## Calculated outward shift of the neighbours, density of states near the Fermi level, maximum shift of a host atom and defect formation energy of point defects in crystals that contain silicon

Each row of the table is one of 10 point defects in crystals that contain silicon, and the columns give its outward shift of the neighbours, density of states near the Fermi level, maximum shift of a host atom and defect formation energy. The numbers were calculated in the unnamed plane-wave code with r2SCAN+rVV10.

| crystal | crystal structure | defect | mean outward shift of neighbours (Å) | DOS within 0.4 eV of the Fermi level (states/eV per atom) | max. shift of a host atom (Å) | defect formation energy (eV) |
|---|---|---|---|---|---|---|
| Si4C | C2/m | C-on-Si antisite (site 2 of 4), cell of 30 atoms | -0.319 | 0.07 | 0.4 | -1.163 |
| Si3Ge4Sn | P3m1 | Si vacancy (site 3 of 3), cell of 31 atoms | -0.141 | 0.16 | 0.4 | 2.803 |
| NiPtSi2 | Pmc2_1 | Ni vacancy, cell of 31 atoms | -0.065 | 0.25 | 0.2 | 1.906 |
| CoCuSi4 | R-3m | Cu vacancy, cell of 23 atoms | -0.101 | 0.26 | 0.2 | 0.755 |
| CaAl8Au4Si | P4mm | Au vacancy (site 1 of 4), cell of 27 atoms | -0.135 | 0.29 | 0.1 | 2.958 |
| Nb2Si3C5 | P3m1 | C vacancy (site 1 of 5), cell of 39 atoms | 0.216 | 0.30 | 0.6 | 2.400 |
| YIr2Si2 | I4/mmm | Si-on-Ir antisite, cell of 25 atoms | 0.053 | 0.32 | 0.1 | 2.736 |
| BaSi2 | CdI2 type | Ba-on-Si antisite, cell of 54 atoms | 0.190 | 0.33 | 0.4 | 4.356 |
| ThCoSi3 | I4mm | Th-on-Co antisite, cell of 25 atoms | 0.337 | 0.51 | 1.0 | 7.452 |
| Th2SiGe | Pmc2_1 | Th vacancy (next to 4 Ge and 3 Si), cell of 31 atoms | 0.021 | 0.63 | 0.2 | 3.653 |

As a rule, the outward shift of the neighbours is larger where the density of states near the Fermi level is higher. This is a tendency, not a strict law. The Th vacancy in Th2SiGe and the C vacancy in Nb2Si3C5 go against this tendency. The Th vacancy in Th2SiGe has the higher density of states near the Fermi level of the two (0.63 states/eV per atom against 0.30 states/eV per atom), yet its outward shift of the neighbours (0.021 Å) is smaller than that of the C vacancy in Nb2Si3C5 (0.216 Å). The Th vacancy in Th2SiGe has the highest density of states near the Fermi level in the table, at 0.63 states/eV per atom. The lowest density of states near the Fermi level belongs to the C-on-Si antisite in Si4C, at 0.07 states/eV per atom.